Calculated outward shift of the neighbours and defect formation energy of point defects in crystals that contain tungsten

Calculations with PET-OMAD-S in UPET 0.3.1 supply the outward shift of the neighbours and defect formation energy of 16 point defects in crystals that contain tungsten, and these values make up the table below.

```
crystal,crystal structure,defect,mean outward shift of neighbours (Å),defect formation energy (eV)
TiWBSe,P-6m2,"Ti vacancy, cell of 31 atoms",-0.07,4.3
W3MoSi6Ge2,Pm,"Si vacancy (next to 1 Mo, 5 Si and 4 W), cell of 23 atoms",-0.01,2.4
WSiGe,C2/m,"Si vacancy, cell of 35 atoms",-0.01,2.2
Hf2TiWSi8,C222,"Si vacancy (next to 3 Hf, 9 Si, 1 Ti and 1 W), cell of 23 atoms",-0.02,2.1
W2MoSi4Ge2,Imm2,"Ge vacancy, cell of 26 atoms",-0.01,1.7
W2SnSe2S4,–,"Sn-on-Se antisite (8-fold site), sheet, cell of 27 atoms",-0.02,1.7
Al5W,P6_322,"W vacancy, cell of 35 atoms",0.00,1.6
W2Ge3,I4/mmm,"W vacancy, cell of 24 atoms",-0.01,1.5
WO3,P2_1/c,"O vacancy (site 6 of 6), cell of 31 atoms",0.20,1.2
Ta2W2Si5Ge3,Pm,"Ge-on-Si antisite (site 4 of 5), cell of 24 atoms",0.02,0.5
PdPtW,Imm2,"Pd-on-W antisite, −1.2% biaxial strain in the (001) plane, cell of 27 atoms",0.02,0.4
ReW3,Pm-3n,"Re-on-W antisite, cell of 32 atoms",0.00,0.1
ZrHfWMo3,R3m,"W-on-Mo antisite, cell of 24 atoms",0.00,0.0
Ta7W,Im-3m,"Ta-on-W antisite, cell of 32 atoms",0.07,-0.1
TaWMoN3,P3m1,"Mo-on-W antisite, cell of 24 atoms",0.02,-0.4
W3MoSi8,Cmmm,"Mo-on-W antisite (site 1 of 2), cell of 36 atoms",0.00,-0.5
```

In most cases, the crystals whose defect formation energy is higher are those whose outward shift of the neighbours is smaller. Consider, as a counterexample, the O vacancy in WO3 and the Mo-on-W antisite in W3MoSi8. The defect formation energy is 1.2 eV for the O vacancy in WO3 and -0.5 eV for the Mo-on-W antisite in W3MoSi8, whereas the outward shift of the neighbours is 0.20 Å and 0.00 Å, so the outward shift of the neighbours of the O vacancy in WO3 is larger despite its higher defect formation energy.

Among these crystals, the Ti vacancy in TiWBSe has the highest defect formation energy and the Mo-on-W antisite in W3MoSi8 the lowest. Grouping the table, we obtain a mean defect formation energy of 0.0 eV for the 3 crystals that contain tantalum and of 1.4 eV for all others.

All defects considered here are neutral. Their energies are given for atoms exchanged with the pure elements.